For 10 crystals of three elements, the band gaps were calculated with TPSS using VASP, and the results are collected in the following table. The atomic positions and cell shapes were optimized in advance with another method, PBEsol. The mean atomic mass is not a result of the calculations. It follows directly from the chemical formula.

```
crystal	band gap (eV)	mean atomic mass (u)
Pb3Te2S (I4/mmm)	0.2	151
InAlSb2 (P3m1)	0.6	96
Ga2InCu (P4/mmm)	0.0	79
Ge5Sn2C (P3m1)	0.0	77
Co6NiRu (Pm)	0.0	64
Ta3SbO10 (P4mm)	1.6	59
HfSiC2 (P3m1)	1.0	58
Al2CdCu (P-3m1)	0.0	57
MgCd2N2 (I4/mmm)	0.0	55
YAl3N4 (R-3m)	0.5	28
```

No clear connection between the band gap and the mean atomic mass can be seen among these crystals.